Computed longitudinal speed of sound and Young's modulus of crystals that contain antimony

The table below holds calculated values of longitudinal speed of sound and Young's modulus for 17 crystals that contain antimony. All of them come from SevenNet-l3i5 runs in SevenNet.

\begin{tabular}{lrrr}
\hline
crystal & structure & longitudinal speed of sound (km/s) & Young's modulus (GPa) \\
\hline
Cd3Sb2 & Pn-3m & 2.67 & 19 \\
K4Ag2SbAs & Amm2 & 2.72 & 19 \\
GaInSb2 & P-4m2 & 3.12 & 39 \\
AlGaIn2Sb4 & P-4m2 & 3.30 & 39 \\
In8Sb6AsP & Imm2 & 3.39 & 40 \\
In2SbAs & P3m1 & 3.42 & 42 \\
GaAlSb2 & Pmn2\_1 & 3.51 & 44 \\
AlSb3As4 & Pmm2 & 3.21 & 47 \\
AlGa2InSb2As2 & Cm & 3.91 & 56 \\
AlGa5SbN5 & Cm & 4.06 & 67 \\
Al3SbAs2 & P3m1 & 4.99 & 69 \\
Al5Sb2As2P & Imm2 & 5.15 & 70 \\
AlGa4SbAs4 & I-4m2 & 4.40 & 71 \\
B3SbO6 & C2 & 5.04 & 75 \\
ScPtSb & half-Heusler & 3.99 & 95 \\
Sr2BiSbO6 & C2/m & 5.23 & 113 \\
Li2NbSbO6 & P4/m & 7.47 & 222 \\
\hline
\end{tabular}

In most pairs of crystals, the one with the higher Young's modulus also has the higher longitudinal speed of sound. ScPtSb and Al3SbAs2 go against this tendency: ScPtSb has the higher Young's modulus (95 GPa against 69 GPa), yet its longitudinal speed of sound is lower (3.99 km/s against 4.99 km/s). The 3 crystals that contain oxygen have a mean Young's modulus of 137 GPa, the others one of 51 GPa.